# Computed volume per atom, density, band gap and effective electron mass of selected crystals that contain bromine

Listed below are the volume per atom, density, band gap and effective electron mass of 11 crystals that contain bromine. All values were calculated at the rev-vdW-DF2 level, with Quantum ESPRESSO used throughout.

| crystal | structure | volume per atom (Å³) | density (g/cm³) | band gap (eV) | electron mass (mₑ) |
|---|---|---|---|---|---|
| BiSBr | Pnma | 27.557 | 6.4 | 1.831 | 0.37 |
| HgBr | I4/mmm | 30.780 | 7.6 | 1.707 | 0.32 |
| SnPbBr4 | R-3m | 34.990 | 5.1 | 2.102 | 0.42 |
| BaGeBr4 | P4/nmm | 31.588 | 4.6 | 2.287 | 0.40 |
| BeBr2 | Ibam | 26.424 | 3.5 | 5.136 | 0.33 |
| SnPbI2Br2 | Pm | 38.244 | 5.4 | 1.695 | 0.41 |
| BiBr3 | P6_322 | 33.972 | 5.5 | 2.049 | 0.57 |
| HgBr2 | Cmc2_1 | 32.632 | 6.1 | 2.038 | 0.38 |
| PbBr2 | R-3m | 35.839 | 5.7 | 2.455 | 0.44 |
| SnBr4 | P2_1/c | 36.434 | 4.0 | 2.213 | 0.62 |
| GeBr4 | P2_1/c | 34.279 | 3.8 | 2.642 | 0.80 |

Among the crystals listed, the effective electron mass is largest for GeBr4, at 0.80 mₑ, and smallest for HgBr, at 0.32 mₑ. Crystals with a larger volume per atom tend to have a larger effective electron mass as well.

A departure from this tendency is seen for SnPbI2Br2 and GeBr4. Although the volume per atom of SnPbI2Br2 (38.244 Å³) is larger than that of GeBr4 (34.279 Å³), its effective electron mass is smaller, at 0.41 mₑ against 0.80 mₑ. Although BiBr3 and GeBr4 have almost equal volumes per atom (33.972 Å³ and 34.279 Å³), a clear difference in the effective electron mass is found, with 0.57 mₑ against 0.80 mₑ.